The table below lists the band gaps of 6 crystals of space group Cm that contain oxygen, which I calculated with PBEsol0 in the unnamed plane-wave code. For the structures I relied on a prior relaxation with r2SCAN, a separate method from the one behind these numbers. The mean atomic mass in the table is not a result of the calculations. It follows directly from the formula.

```
crystal    band gap (eV)  mean atomic mass (u)
La5LuO9              6.0                 67.57
La5YO9               6.0                 61.83
La5ScO9              5.9                 58.90
LuAlGa2O6            5.0                 43.74
AlGa2InO6            4.3                 37.72
ScAlGa2O6            5.5                 30.74
```

Broadly, I see mean atomic mass and band gap rising and falling together here, in the sense that a higher mean atomic mass tends to come with a larger band gap. Not every pair fits. For LuAlGa2O6 and ScAlGa2O6 the mean atomic mass is 43.74 u and 30.74 u, the band gap 5.0 eV and 5.5 eV, so LuAlGa2O6 has the smaller band gap in spite of its higher mean atomic mass. Splitting the table into the 3 crystals that contain lanthanum and the rest, I find mean values of band gap of 6.0 eV and 4.9 eV.